The minimum direct gaps of crystals of space group R-3m

For 8 crystals of space group R-3m, we calculated the minimum direct gaps with r2SCAN in VASP, and the results are listed in the table. Keep in mind that the structures were not relaxed with the same method: the relaxation was done with PBE. The mean atomic mass follows from the formula of each crystal and was not calculated.

| crystal | mean atomic mass (u) | minimum direct gap (eV) |
|---|---|---|
| CsLaS2 | 84 | 3.02 |
| K5AuSb2 | 79 | 1.40 |
| LiBiO2 | 62 | 1.82 |
| HfTiO4 | 48 | 2.11 |
| NaYS2 | 44 | 3.56 |
| Rb2Al2SO3 | 38 | 3.66 |
| LiYF4 | 29 | 7.59 |
| Li7AgO4 | 18 | 3.03 |

A larger minimum direct gap usually goes with a lower mean atomic mass in this table. This is a tendency, and it has exceptions. A counterexample is CsLaS2, which has a larger minimum direct gap than LiBiO2 (3.02 eV against 1.82 eV) and still a mean atomic mass that is higher (84 u against 62 u). Another pair that goes against the trend is Rb2Al2SO3 and Li7AgO4. The minimum direct gap of Rb2Al2SO3 is larger, 3.66 eV versus 3.03 eV, but its mean atomic mass of 38 u is higher than the 18 u of Li7AgO4. Take CsLaS2 and Li7AgO4. Their minimum direct gaps are close, 3.02 eV and 3.03 eV, while their mean atomic masses are clearly apart, 84 u and 18 u. The minimum direct gap runs from 1.40 eV for K5AuSb2 up to 7.59 eV for LiYF4.